### Density and mean nearest-neighbour distance of crystals that contain silicon

For 15 crystals that contain silicon, the density and mean nearest-neighbour distance given below were calculated with r2SCAN using VASP. Mean atomic mass is fixed by the formula and needs no calculation.

```
crystal     structure  mean atomic mass (u)  density (g/cm³)  mean nearest-neighbour distance (Å)
Si5GeC4         I-4m2                  26.1            3.636                                 1.94
Si5C             P2/m                  25.4            2.555                                 2.09
Si7C             Pmm2                  26.1            2.507                                 2.14
SiGeSe2S2          C2                  53.8            3.533                                 2.20
CuAgHgSiS4        I-4                  66.0            5.301                                 2.27
Si2Sn2Se7S         P1                  73.2            4.189                                 2.29
Zn4Si3SnP8         C2                  44.5            3.741                                 2.29
PtSi2            Pnnm                  83.8            8.699                                 2.39
NbVSi            P3m1                  57.3            5.944                                 2.45
Si4GeSn3           P2                  67.6            4.406                                 2.49
Si5Sn2Pb         Cmm2                  73.1            4.750                                 2.49
Re3Si           Pm-3n                 146.7           17.212                                 2.49
Ti2SiGe          C222                  49.1            4.946                                 2.52
Ag2HgSiTe4      I-42m                 119.4            6.278                                 2.64
LaZn3SiPb    P6_3/mmc                  95.1            7.475                                 2.86
```

Among these crystals the mean nearest-neighbour distance is largest for LaZn3SiPb (2.86 Å) and smallest for Si5GeC4 (1.94 Å). A larger mean nearest-neighbour distance tends to go with a higher density.

Ti2SiGe departs from this: its mean nearest-neighbour distance is larger than that of PtSi2 (2.52 Å against 2.39 Å), yet its density is lower (4.946 g/cm³ against 8.699 g/cm³). The mean nearest-neighbour distance of Re3Si (2.49 Å) is close to that of Ti2SiGe (2.52 Å), while the density is 17.212 g/cm³ and 4.946 g/cm³ respectively.